The table lists the longitudinal speed of sound and effective hole mass of 10 crystals that contain tantalum. All values were calculated with PBEsol in GPAW 26.7.0.

| crystal | longitudinal speed of sound (km/s) | hole mass (mₑ) |
|---|---|---|
| TaCu3As2I2 (Cmm2) | 2.94 | 0.422 |
| TaCoSn (half-Heusler) | 5.14 | 1.204 |
| TaFeSb (half-Heusler) | 5.26 | 0.926 |
| TaPbNO2 (P4/mmm) | 5.78 | 0.295 |
| TaSbO5 (Pmc2_1) | 6.20 | 1.967 |
| ScTaO4 (I-4m2) | 6.41 | 1.742 |
| YTaO4 (Cmmm) | 6.44 | 2.305 |
| YTaSiGeO8 (I-4) | 6.91 | 1.528 |
| YTaSi2O8 (I-4m2) | 7.81 | 2.393 |
| ScTaSi2O8 (I-4m2) | 8.31 | 2.298 |

At the top of the range in longitudinal speed of sound stands ScTaSi2O8, with 8.31 km/s. At the bottom stands TaCu3As2I2, with 2.94 km/s. In most cases, a higher longitudinal speed of sound goes with a larger effective hole mass. Exceptions may occur. TaPbNO2 is an exception. Its longitudinal speed of sound is higher than that of TaCoSn (5.78 km/s against 5.14 km/s). Yet its effective hole mass, 0.295 mₑ, is smaller than that of TaCoSn, 1.204 mₑ. A mean longitudinal speed of sound of 6.84 km/s is obtained for the 7 crystals that contain oxygen. The remaining crystals give 4.45 km/s.